### Density, lattice parameter c, band gap and mean nearest-neighbour distance of crystals of space group Pmc2_1 that contain nitrogen

For 10 crystals of space group Pmc2_1 that contain nitrogen, we calculated the density, lattice parameter c, band gap and mean nearest-neighbour distance with r2SCAN, using the unnamed plane-wave code. The results are collected in the table below.

```
crystal    density (g/cm³)  c (Å)  band gap (eV)  mean nearest-neighbour distance (Å)
AlBN2                  3.4   4.55            4.7                                1.658
ScBN2                  3.6   4.52            1.8                                1.714
ZnAlNO                 4.6   5.09            2.5                                1.863
GaAlN2                 4.8   5.09            3.6                                1.902
AlCdNO                 5.5   5.28            1.2                                1.921
CaAlNO                 3.0   5.14            2.3                                1.939
HfTiPb2N4              8.5   5.42            2.3                                2.059
GaInAsN                6.1   5.98            0.0                                2.144
WMoN2                 12.6   5.66            0.0                                2.160
GaInSbN                6.3   6.19            0.0                                2.206
```

The values of the lattice parameter c span a range between ScBN2, at 4.52 Å, and GaInSbN, at 6.19 Å. In general, the lattice parameter c is larger where the mean nearest-neighbour distance is larger, with some exceptions. Compared with AlBN2, ScBN2 has a larger mean nearest-neighbour distance (1.714 Å versus 1.658 Å) but a lattice parameter c that is smaller (4.52 Å versus 4.55 Å), contrary to the general tendency. Taking only the 3 crystals that contain gallium, the mean lattice parameter c comes to 5.75 Å. Over all other entries it is 5.09 Å.